The mean nearest-neighbour distance and surface energy of films with (11-20) faces that contain arsenic

This table gives 13 films with (11-20) faces that contain arsenic and their mean nearest-neighbour distance and surface energy. All values come from PET-MAD-S 1.6+D3(BJ) calculations run in UPET 0.3.1.

\begin{tabular}{lrrrr}
\hline
crystal & crystal structure & film & mean nearest-neighbour distance (Å) & surface energy (J/m²) \\
\hline
Al3GaAsP3(11-20) & R3m & 7.8 Å & 2.339 & 1.07 \\
Al2SbAs(11-20) & R3m & 6.2 Å & 2.485 & 0.83 \\
Ga5SbAs4(11-20) & R3m & 6.2 Å & 2.453 & 0.80 \\
In5As3P2(11-20) & R3m & 6.5 Å & 2.567 & 0.80 \\
Ga5SbAs2P2(11-20) & R3m & 8.1 Å & 2.395 & 0.79 \\
AlGaInAs3(11-20) & P3m1 & 8.3 Å & 2.462 & 0.78 \\
Al3Ga2As5(11-20) & R3m & 4.1 Å & 2.395 & 0.77 \\
Al5SbAs3P(11-20) & R3m & 4.1 Å & 2.388 & 0.75 \\
GaAlAs2(11-20) & P3m1 & 4.0 Å & 2.398 & 0.73 \\
Al2Ga2InAs5(11-20) & R3m & 4.1 Å & 2.420 & 0.69 \\
AlInSbAs(11-20) & P3m1 & 17.3 Å & 2.535 & 0.65 \\
Ga3SbAsP(11-20) & P3m1 & 4.1 Å & 2.396 & 0.63 \\
AlIn2Sb2As(11-20) & P3m1 & 4.5 Å & 2.611 & 0.56 \\
\hline
\end{tabular}

Al3GaAsP3(11-20) has the highest surface energy in the table (1.07 J/m²). The lowest belongs to AlIn2Sb2As(11-20) (0.56 J/m²). In this table, the mean nearest-neighbour distance and the surface energy show no clear relation.